## A table of lattice parameter a and Fermi velocity for crystals with the fcc structure

The table lists the lattice parameter a and Fermi velocity of 11 crystals with the fcc structure, all calculated with r2SCAN in VASP 6.6.1.

```
crystal,a (Å),mean Fermi velocity (×10⁵ m/s)
Na,5.29,11.07
Bi,5.01,12.80
Cd,4.43,15.13
Ta,4.21,5.86
Mo,3.99,5.57
V,3.80,3.63
Co,3.51,5.41
Y,5.10,3.31
Ga,4.14,16.81
Sn,4.79,15.73
Ac,5.70,4.06
```

Among these crystals, Co has the smallest lattice parameter a, 3.51 Å, and Ac the largest, 5.70 Å. Sorting the crystals by Fermi velocity leaves their lattice parameter a without any recognisable pattern.